## The bulk modulus, volume per atom and density of crystals of four elements

The table below lists the bulk modulus, volume per atom and density of 8 crystals of four elements, calculated with PET-OMat-S+D3(BJ) in UPET 0.3.1.

```
crystal	structure	bulk modulus (GPa)	volume per atom (Å³)	density (g/cm³)
Al4TeSe2S	R3m	28.00	25.0	3.5
Cs2Ca2Br5Cl	I4/mmm	22.22	35.9	3.6
SrAlGeH	P3m1	52.74	18.8	4.2
Cs4SnPb3Br12	Im-3m	20.87	41.1	4.5
Cs2ZnPbBr6	I4/m	24.74	34.8	4.9
Cd4PTe2Br	Pmm2	32.15	32.2	5.3
AlGaIn2Sb4	P-4m2	45.02	31.9	5.3
Ca3Ag3As2P	P-62c	69.91	20.2	5.7
```

Among these crystals, Ca3Ag3As2P has the highest bulk modulus, at 69.91 GPa, and Cs4SnPb3Br12 the lowest, at 20.87 GPa. In general, a higher bulk modulus goes with a smaller volume per atom, although the trend is not strict. Cd4PTe2Br and Al4TeSe2S run against this tendency. Cd4PTe2Br has the higher bulk modulus of the two (32.15 GPa and 28.00 GPa), while its volume per atom is larger (32.2 Å³ and 25.0 Å³). Averaged over the 4 crystals that contain bromine, the bulk modulus is 24.99 GPa. For the remaining crystals the mean is 48.92 GPa.